## Computed substitution energy and density of states near the Fermi level for a set of point defects in crystals that contain boron

The table lists the calculated substitution energy and density of states near the Fermi level of 6 point defects in crystals that contain boron. All values were obtained with LDA in CP2K 2026.2.

| crystal | crystal structure | defect | substitution energy (eV) | DOS within 0.4 eV of the Fermi level (states/eV per atom) |
|---|---|---|---|---|
| Al3Ga4BAs4N4 | P3m1 | Sb-doped, cell of 32 atoms | 1.77 | 0.15 |
| VB2 | P6/mmm | Mo-doped, cell of 24 atoms | 1.46 | 0.38 |
| YB4 | P4/mbm | C-doped, cell of 40 atoms | 1.24 | 0.11 |
| LaNiBN | P4/nmm | Cu-doped, cell of 32 atoms | 0.94 | 0.37 |
| ScB2 | P6/mmm | N-doped, cell of 24 atoms | -0.36 | 0.28 |
| AlBSb2 | R3m | Si-doped, cell of 28 atoms | -0.50 | 0.16 |

Within this table, knowing the substitution energy of a crystal does not indicate its density of states near the Fermi level. Of all entries, Mo-doped VB2 has the highest density of states near the Fermi level (0.38 states/eV per atom) and C-doped YB4 the lowest density of states near the Fermi level (0.11 states/eV per atom).